A table of surface energy and work function for films with (10-10) faces that contain nitrogen

The table below lists surface energy and work function for 13 films with (10-10) faces that contain nitrogen. All values were calculated with PBEsol in GPAW 26.7.0.

\begin{tabular}{lrrrr}
\hline
crystal & crystal structure & film & surface energy (J/m²) & work function (eV) \\
\hline
HfN(10-10) & NiAs type & 10.8 Å & 2.458 & 3.81 \\
Zr2NbN3(10-10) & P-3m1 & 11.0 Å & 2.682 & 3.82 \\
Zr2HfN3(10-10) & P-3m1 & 11.1 Å & 2.829 & 3.84 \\
Zr2AlN(10-10) & P6\_3/mmc & 8.4 Å & 2.349 & 3.92 \\
Hf2TiN3(10-10) & P-3m1 & 10.8 Å & 2.954 & 4.01 \\
MoN(10-10) & NiAs type & 7.5 Å & 1.715 & 4.17 \\
HfNb2CN2(10-10) & P-3m1 & 5.5 Å & 2.722 & 4.22 \\
TiMoN2(10-10) & P-3m1 & 7.4 Å & 2.312 & 4.32 \\
WN(10-10) & wurtzite & 7.5 Å & 1.629 & 4.42 \\
TaMoN2(10-10) & P-3m1 & 7.4 Å & 2.375 & 4.47 \\
ZrV2N3(10-10) & P-3m1 & 5.2 Å & 2.285 & 4.58 \\
Al2PN(10-10) & R-3m & 5.4 Å & 0.936 & 4.68 \\
Sn3N4(10-10) & P6\_3/m & 7.6 Å & 1.327 & 5.93 \\
\hline
\end{tabular}

The work function and the surface energy broadly move in opposite directions: where the work function is larger, the surface energy is mostly lower. An exception appears for Hf2TiN3(10-10) and HfN(10-10), where Hf2TiN3(10-10) has the larger work function (4.01 eV against 3.81 eV) but a higher surface energy (2.954 J/m² against 2.458 J/m²). Likewise, TaMoN2(10-10) combines a larger work function than MoN(10-10) (4.47 eV compared with 4.17 eV) with a surface energy that is higher (2.375 J/m² compared with 1.715 J/m²).